For 6 crystals that contain aluminium, minimum direct gaps were calculated with BLYP+D3, using SIESTA 5.4.2. Atomic positions and cells were first relaxed with PBEsol. Unlike the other columns, mean atomic mass needs no calculation beyond the formula.

| crystal | mean atomic mass (u) | minimum direct gap (eV) |
|---|---|---|
| AlInO3 (R3c) | 37.96 | 2.569 |
| Al5In3P8 (Cm) | 45.45 | 1.778 |
| AlGaInP3 (Imm2) | 50.74 | 1.634 |
| Ga3AlAs4 (Pm) | 66.98 | 0.653 |
| Al3GaSb4 (R3m) | 79.71 | 0.624 |
| AlGa3Sb3As (R3m) | 84.54 | 0.198 |

The order by minimum direct gap is the exact reverse of the order by mean atomic mass, without exception. Mean minimum direct gap: 1.994 eV for the 3 crystals that contain indium, 0.492 eV for the rest. Of all crystals here, AlInO3 has the largest minimum direct gap and AlGa3Sb3As the smallest.